Shortest interatomic distance, band gap and volume per atom across crystals of space group R-3

Using the unnamed code and PBEsol, the shortest interatomic distance, band gap and volume per atom were calculated for 11 crystals of space group R-3, as listed in the table below.

| crystal | shortest distance (Å) | band gap (eV) | volume per atom (Å³) |
|---|---|---|---|
| Al2O3 | 1.837 | 5.8 | 9.0 |
| ZnGeO3 | 1.881 | 2.4 | 9.9 |
| TiZnO3 | 1.869 | 3.1 | 10.2 |
| LiNbO3 | 1.886 | 4.0 | 11.1 |
| MgSnO3 | 2.039 | 2.7 | 11.3 |
| ZnSnO3 | 2.024 | 1.4 | 11.4 |
| MnZnF6 | 1.822 | 2.5 | 11.9 |
| MnSnF6 | 1.982 | 2.7 | 15.2 |
| Ba2TaBiO6 | 1.993 | 2.5 | 15.5 |
| Mo3Se4 | 2.523 | 0.0 | 20.7 |
| CaSnS3 | 2.546 | 1.8 | 23.5 |

The largest volume per atom belongs to CaSnS3, and the smallest to Al2O3. In general, where the volume per atom is larger, the shortest interatomic distance is larger too, with some exceptions.

It does not hold for MnZnF6 and ZnGeO3. Here the crystal with the larger volume per atom, MnZnF6 (11.9 Å³ against 9.9 Å³), is also the one whose shortest interatomic distance is smaller (1.822 Å against 1.881 Å). Averaged over the 7 crystals that contain oxygen, the volume per atom is 11.2 Å³. For the rest it is 17.8 Å³.

With PBEsol, calculated band gaps tend to come out smaller than measured values.